The volume per atom and density shown here were obtained from CHGNet 0.3.0 calculations in the chgnet package for 15 crystals of three elements. No calculation was needed for the mean atomic mass, as it was obtained from the formula of each crystal.

```json
[
  {"crystal": "Pb3Se2S (P-3m1)", "volume per atom (Å³)": 29.089, "density (g/cm³)": 7.7, "mean atomic mass (u)": 135},
  {"crystal": "Ga4Bi3P (P-43m)", "volume per atom (Å³)": 29.286, "density (g/cm³)": 6.6, "mean atomic mass (u)": 117},
  {"crystal": "HfRh3B (Pm-3m)", "volume per atom (Å³)": 14.067, "density (g/cm³)": 11.8, "mean atomic mass (u)": 100},
  {"crystal": "LaRu2Si2 (I4/mmm)", "volume per atom (Å³)": 18.015, "density (g/cm³)": 7.3, "mean atomic mass (u)": 79},
  {"crystal": "NbVSe4 (Cmmm)", "volume per atom (Å³)": 22.501, "density (g/cm³)": 5.7, "mean atomic mass (u)": 77},
  {"crystal": "BiSbO4 (Cmmm)", "volume per atom (Å³)": 14.696, "density (g/cm³)": 7.4, "mean atomic mass (u)": 66},
  {"crystal": "Zn3HgS4 (P3m1)", "volume per atom (Å³)": 21.820, "density (g/cm³)": 5.0, "mean atomic mass (u)": 66},
  {"crystal": "Ga2CoNi (P4/mmm)", "volume per atom (Å³)": 12.171, "density (g/cm³)": 8.8, "mean atomic mass (u)": 64},
  {"crystal": "TaNb7N8 (Pmm2)", "volume per atom (Å³)": 10.849, "density (g/cm³)": 9.0, "mean atomic mass (u)": 59},
  {"crystal": "CdCoO2 (P4/mmm)", "volume per atom (Å³)": 11.836, "density (g/cm³)": 7.1, "mean atomic mass (u)": 51},
  {"crystal": "TiCoSi (P-62m)", "volume per atom (Å³)": 13.102, "density (g/cm³)": 5.7, "mean atomic mass (u)": 45},
  {"crystal": "ZnNiO2 (R-3m)", "volume per atom (Å³)": 9.777, "density (g/cm³)": 6.6, "mean atomic mass (u)": 39},
  {"crystal": "CoNi2Si6 (Immm)", "volume per atom (Å³)": 13.129, "density (g/cm³)": 4.8, "mean atomic mass (u)": 38},
  {"crystal": "SrMnO3 (P6_3/mmc)", "volume per atom (Å³)": 12.280, "density (g/cm³)": 5.2, "mean atomic mass (u)": 38},
  {"crystal": "GaAl3N4 (P3m1)", "volume per atom (Å³)": 10.876, "density (g/cm³)": 3.9, "mean atomic mass (u)": 26}
]
```

At the top end, the volume per atom of Ga4Bi3P was 29.286 Å³. At the bottom end was ZnNiO2, with a volume per atom of 9.777 Å³. I found that a larger volume per atom usually went together with a higher mean atomic mass.

CoNi2Si6 and TaNb7N8 went against this. With 13.129 Å³, CoNi2Si6 had a larger volume per atom than TaNb7N8, which had 10.849 Å³. Even so, the mean atomic mass of CoNi2Si6, 38 u, was lower than that of TaNb7N8, 59 u. Zn3HgS4 and HfRh3B likewise went against the tendency. In our results Zn3HgS4 showed the larger volume per atom (21.820 Å³ versus 14.067 Å³) together with a lower mean atomic mass (66 u versus 100 u). Splitting the table into the 3 crystals that contain nickel and the rest gave a mean volume per atom of 11.692 Å³ for the first group and 17.368 Å³ for the second.